## Computed gap between filled and empty levels and defect formation energy of point defects in crystals that contain thallium

The following table collects the calculated gap between filled and empty levels and defect formation energy of 9 point defects in crystals that contain thallium. The calculations were carried out in Quantum ESPRESSO 7.5 at the PBE level.

```
crystal,crystal structure,defect,gap between filled and empty levels (eV),defect formation energy (eV)
TlBiF4,P2_1,"Tl-on-Bi antisite, cell of 24 atoms",2.2,2.481
TlBiS2,R-3m,"S interstitial, +1.5% biaxial strain in the (0001) plane, cell of 29 atoms",0.5,1.002
ZnGaTlO4,R3m,"Ga-on-Tl antisite, cell of 28 atoms",0.4,-2.530
Tl2SnAs2S6,P-3,"S-on-Tl antisite, cell of 33 atoms",0.3,1.942
KTlI2,P4/mmm,"Cu interstitial, cell of 33 atoms",0.2,2.103
Y3ZnTlP4,P-43m,"Zn vacancy, cell of 35 atoms",0.0,2.748
TlI,rock salt,"Tl vacancy, cell of 31 atoms",0.0,0.194
Ti3TlN,Pm-3m,"Tl vacancy, cell of 34 atoms",0.0,2.037
TlCl,rock salt,"Cl interstitial, cell of 33 atoms",0.0,0.789
```

The defect formation energy gives no reliable indication of the gap between filled and empty levels in this set. All defects considered are neutral. Their energies are given for exchange of atoms with the pure elements.